### Overview of crystals of space group Amm2 that contain cobalt with calculated Young's modulus, bulk modulus and maximum zone-centre phonon frequency without LO shift

This table gives calculated values, not measured ones: the Young's modulus, bulk modulus and maximum zone-centre phonon frequency without LO shift of 16 crystals of space group Amm2 that contain cobalt, obtained with SevenNet-l3i5 in SevenNet 0.13.0.

<table>
<tr><th>crystal</th><th>Young's modulus (GPa)</th><th>bulk modulus (GPa)</th><th>max. phonon at Γ, no LO shift (cm⁻¹)</th></tr>
<tr><td>Co7Ru</td><td>187</td><td>136.6</td><td>282.3</td></tr>
<tr><td>Co3Cu3Sn2</td><td>86</td><td>132.5</td><td>214.9</td></tr>
<tr><td>MnCoB2</td><td>294</td><td>304.3</td><td>672.9</td></tr>
<tr><td>Mn3Co4Ni</td><td>271</td><td>194.7</td><td>346.1</td></tr>
<tr><td>CoNiB2</td><td>249</td><td>286.2</td><td>690.6</td></tr>
<tr><td>CoNi2B3</td><td>223</td><td>275.5</td><td>772.8</td></tr>
<tr><td>Co5Ir</td><td>220</td><td>197.0</td><td>299.2</td></tr>
<tr><td>Fe3Co5</td><td>200</td><td>185.0</td><td>292.2</td></tr>
<tr><td>Co2NiPt</td><td>162</td><td>220.3</td><td>259.9</td></tr>
<tr><td>Ti3CoPd2Ge3</td><td>140</td><td>152.9</td><td>268.0</td></tr>
<tr><td>Fe2CoNi3B6</td><td>220</td><td>253.7</td><td>672.8</td></tr>
<tr><td>Fe3CoNiPd</td><td>158</td><td>179.3</td><td>286.1</td></tr>
<tr><td>Co4NiRu3</td><td>212</td><td>224.3</td><td>304.0</td></tr>
<tr><td>TiCoSi4</td><td>89</td><td>137.2</td><td>448.9</td></tr>
<tr><td>Fe6Co2NiPt3</td><td>166</td><td>194.8</td><td>274.7</td></tr>
<tr><td>FeCoB2</td><td>256</td><td>278.0</td><td>647.2</td></tr>
</table>

A higher maximum zone-centre phonon frequency without LO shift tends to go with a higher Young's modulus in this table. Counter to this tendency, the Young's modulus of TiCoSi4 (89 GPa) is lower than that of Co7Ru (187 GPa), even though the maximum zone-centre phonon frequency without LO shift of TiCoSi4 is higher (448.9 cm⁻¹ vs 282.3 cm⁻¹). The comparison of CoNi2B3 with Mn3Co4Ni gives another counterexample. Although CoNi2B3 has the higher maximum zone-centre phonon frequency without LO shift of the two (772.8 cm⁻¹ against 346.1 cm⁻¹), its Young's modulus is lower than that of Mn3Co4Ni, at 223 GPa against 271 GPa.